**Minimum direct gaps for a set of crystals that contain indium**

We calculate the minimum direct gaps of 15 crystals that contain indium. We use LDA and run the calculations in Quantum ESPRESSO. The table below shows the results. The mean atomic mass is not a calculated result. It follows from the formula alone.

```
crystal	mean atomic mass (u)	minimum direct gap (eV)
In2Se3 (P6_1)	93.3	0.8
Al2InSb2As (P3m1)	81.2	0.2
AlIn3As3P (R3m)	78.4	0.2
GaIn4P5 (Cm)	68.4	0.7
Al2In2As3P (R3m)	67.4	0.6
ZnIn2S4 (spinel)	60.5	1.4
In5BN6 (P31m)	55.7	0.2
Y6ScInN8 (C2/m)	50.3	0.6
Ga2InN3 (P-3m1)	49.4	0.5
AlInS3 (P6_3/mmc)	47.6	1.2
GaInCu2O4 (P2/m)	47.0	0.8
Al2GaInS6 (R3)	43.1	1.8
YSc2InO6 (R3)	39.0	3.8
AlInO3 (R3m)	38.0	2.7
Al5InN6 (R3)	27.8	3.1
```

The table shows a trend. The minimum direct gap is usually smaller in crystals whose mean atomic mass is higher. An exception is In2Se3 against In5BN6. Its mean atomic mass is higher (93.3 u against 55.7 u), yet its minimum direct gap is larger (0.8 eV against 0.2 eV).